# Results for films with (010) faces that contain sulfur: surface energy and mean nearest-neighbour distance

The table below lists the surface energy and mean nearest-neighbour distance of 10 films with (010) faces that contain sulfur, which we calculate with PET-OMAD-S in UPET.

| crystal | crystal structure | film | surface energy (J/m²) | mean nearest-neighbour distance (Å) |
|---|---|---|---|---|
| Pt2TeS(010) | P2_1/m | 3.8 Å | 0.7 | 2.293 |
| PdS2(010) | Pbca | 8.4 Å | 0.7 | 2.146 |
| LiGaS2(010) | Pna2_1 | 11.8 Å | 0.5 | 2.268 |
| BiSbTe2S(010) | Cm | 4.2 Å | 0.2 | 2.644 |
| Pb2TeS(010) | C2/m | 17.6 Å | 0.3 | 2.866 |
| Zn6Se5S(010) | Cm | 12.1 Å | 0.4 | 2.364 |
| SnPb2S3(010) | Immm | 8.8 Å | 0.3 | 2.831 |
| NbVS4(010) | Cmmm | 4.1 Å | 0.7 | 2.319 |
| Zn2Cd3S5(010) | Cm | 6.0 Å | 0.5 | 2.356 |
| Zn3Hg2SeS4(010) | Imm2 | 5.9 Å | 0.4 | 2.354 |

The mean nearest-neighbour distance is largest for Pb2TeS(010), at 2.866 Å, and smallest for PdS2(010), at 2.146 Å. Where the surface energy is higher, the mean nearest-neighbour distance is mostly smaller. The tendency does not hold for NbVS4(010) and LiGaS2(010). With 0.7 J/m² against 0.5 J/m², NbVS4(010) has the higher surface energy, yet its mean nearest-neighbour distance is larger: 2.319 Å against 2.268 Å.